## Crystals of three elements: product of resistivity and mean free path, density of states near the Fermi level and Drude plasma energy

The table that follows gathers 9 crystals of three elements together with their product of resistivity and mean free path, density of states near the Fermi level and Drude plasma energy. The values are not measured but calculated, with r2SCAN+rVV10 as implemented in the unnamed code. The geometries come from an earlier relaxation with PBEsol.

```
crystal           resistivity × mean free path (×10⁻¹⁶ Ω m²)  DOS within 0.2 eV of the Fermi level (states/eV per atom)  Drude plasma energy (eV)
LaAu2B2 (I4/mmm)                                       15.03                                                        0.3                      4.84
Al3AsN2 (P3m1)                                         18.97                                                        0.2                      4.36
LaMo2B2 (I4/mmm)                                       21.94                                                        0.2                      4.10
LaCo2B2 (I4/mmm)                                       14.27                                                        0.4                      3.94
CdNi3N (Pm-3m)                                         13.76                                                        0.6                      3.57
MgNi3C (Pm-3m)                                         10.91                                                        0.8                      3.47
InNi3N (Pm-3m)                                         20.51                                                        0.3                      3.06
Ga3AsN2 (P3m1)                                         48.86                                                        0.1                      2.68
In3AsN2 (P3m1)                                         53.44                                                        0.1                      2.31
```

By and large, density of states near the Fermi level and product of resistivity and mean free path run against each other in this table. Consider InNi3N and Al3AsN2. The density of states near the Fermi level is 0.3 states/eV per atom for InNi3N and 0.2 states/eV per atom for Al3AsN2, so InNi3N has the higher density of states near the Fermi level. Its product of resistivity and mean free path, however, is larger: 20.51 ×10⁻¹⁶ Ω m², as against 18.97 ×10⁻¹⁶ Ω m². The product of resistivity and mean free path ranges from 10.91 ×10⁻¹⁶ Ω m² for MgNi3C to 53.44 ×10⁻¹⁶ Ω m² for In3AsN2. Among the crystals that contain arsenic, of which there are 3, the product of resistivity and mean free path averages 40.42 ×10⁻¹⁶ Ω m², while among the rest it averages 16.07 ×10⁻¹⁶ Ω m². The series Al3AsN2 18.97 ×10⁻¹⁶ Ω m², Ga3AsN2 48.86 ×10⁻¹⁶ Ω m², In3AsN2 53.44 ×10⁻¹⁶ Ω m² differs in a single element, taken from successive rows of one group, and the product of resistivity and mean free path grows steadily along it.